The following table contains calculated values of the minimum direct gap and effective electron mass for 6 crystals that contain zirconium. The calculations were performed in VASP 6.6.1 with optB86b-vdW. All crystal structures had been relaxed with PBEsol before the present calculations were made.

```
crystal     structure  minimum direct gap (eV)  electron mass (mₑ)
ZrGePb2O6        Amm2                      2.5               0.609
Ba2ZrGeO6        Amm2                      2.5               0.356
Zr2TiPb3O9         Pm                      2.8               0.341
Sr2ZrGeO6        Amm2                      2.8               0.360
Ca2ZrGeO6        Amm2                      3.3               0.436
BaSrZr2O6        Amm2                      3.6               0.533
```

Comparing effective electron mass with minimum direct gap across the table does not reveal a consistent trend. A monotonic decrease in minimum direct gap is seen down the group in the series Ca2ZrGeO6 3.3 eV, Sr2ZrGeO6 2.8 eV, Ba2ZrGeO6 2.5 eV.